### Calculated density of states near the Fermi level, surface energy and mean nearest-neighbour distance of films with (100) faces that contain silicon

For 9 films with (100) faces that contain silicon, the table gives the density of states near the Fermi level, surface energy and mean nearest-neighbour distance as calculated with PBEsol in the unnamed code.

| crystal | crystal structure | film | DOS within 0.2 eV of the Fermi level (states/eV per atom) | surface energy (J/m²) | mean nearest-neighbour distance (Å) |
|---|---|---|---|---|---|
| Hf2Si(100) | I4/mcm | 9.8 Å | 0.70 | 2.83 | 2.678 |
| TiSi(100) | Cmmm | 7.2 Å | 0.69 | 1.75 | 2.616 |
| NbSiAs(100) | P4/nmm | 5.2 Å | 0.82 | 2.19 | 2.567 |
| ThRh2Si2(100) | I4/mmm | 4.1 Å | 0.89 | 2.05 | 2.443 |
| Ru2Si(100) | Pnma | 5.2 Å | 1.06 | 2.73 | 2.426 |
| Ti2NiPtSi2(100) | Pmn2_1 | 3.7 Å | 0.88 | 2.47 | 2.401 |
| CoNiIrSi6(100) | Imm2 | 3.8 Å | 0.53 | 1.70 | 2.298 |
| Co2NiSi6(100) | I4/mmm | 5.6 Å | 0.43 | 1.91 | 2.284 |
| WSiO4(100) | Cmmm | 9.5 Å | 0.11 | 1.73 | 1.821 |

In most cases, a crystal whose density of states near the Fermi level is higher also has a higher surface energy. Compare ThRh2Si2(100) with Hf2Si(100): the density of states near the Fermi level is 0.89 states/eV per atom and 0.70 states/eV per atom, so ThRh2Si2(100) has the higher density of states near the Fermi level. The surface energy of ThRh2Si2(100) (2.05 J/m²) is nevertheless lower than that of Hf2Si(100) (2.83 J/m²).